# Defect formation energy and outward shift of the neighbours for a set of mercury vacancies

The table below lists the defect formation energy and outward shift of the neighbours of 9 mercury vacancies, all calculated at the PBE level with the unnamed plane-wave code.

```
crystal      crystal structure                                      defect  defect formation energy (eV)  mean outward shift of neighbours (Å)
FeHgPt2                 P4/mmm                Hg vacancy, cell of 31 atoms                        -0.168                                 -0.10
Cs2HgPdI6               I4/mmm                Hg vacancy, cell of 39 atoms                         1.394                                  0.65
MnHg                 CsCl type                Hg vacancy, cell of 31 atoms                         1.487                                 -0.09
CdHgTeSe                  P3m1                Hg vacancy, cell of 35 atoms                         1.926                                 -0.13
Hg6TeSe5                  P3m1  Hg vacancy (site 5 of 6), cell of 35 atoms                         1.999                                 -0.14
CdHg2Se3                  P3m1  Hg vacancy (site 1 of 2), cell of 23 atoms                         2.090                                 -0.18
ZnHgSiSe4                  I-4                Hg vacancy, cell of 34 atoms                         2.214                                 -0.28
AlInHgSe2S2                 C2                Hg vacancy, cell of 34 atoms                         2.572                                 -0.23
CdHgS2                      Cm  Hg vacancy (site 2 of 3), cell of 35 atoms                         2.638                                 -0.11
```

No crystal in the table exceeds the Hg vacancy in Cs2HgPdI6 in outward shift of the neighbours (0.65 Å), and none falls below the Hg vacancy in ZnHgSiSe4 (-0.28 Å). Taken as a whole, the table shows the defect formation energy decreasing as the outward shift of the neighbours increases, albeit not in every case. The tendency does not hold for the Hg vacancy in CdHgS2 and the Hg vacancy in CdHg2Se3. Although the outward shift of the neighbours of the Hg vacancy in CdHgS2 is larger (-0.11 Å as against -0.18 Å), its defect formation energy of 2.638 eV is higher than the 2.090 eV of the Hg vacancy in CdHg2Se3. A mean outward shift of the neighbours of -0.19 Å is found for the 5 crystals that contain selenium, and one of 0.09 Å for the remaining crystals.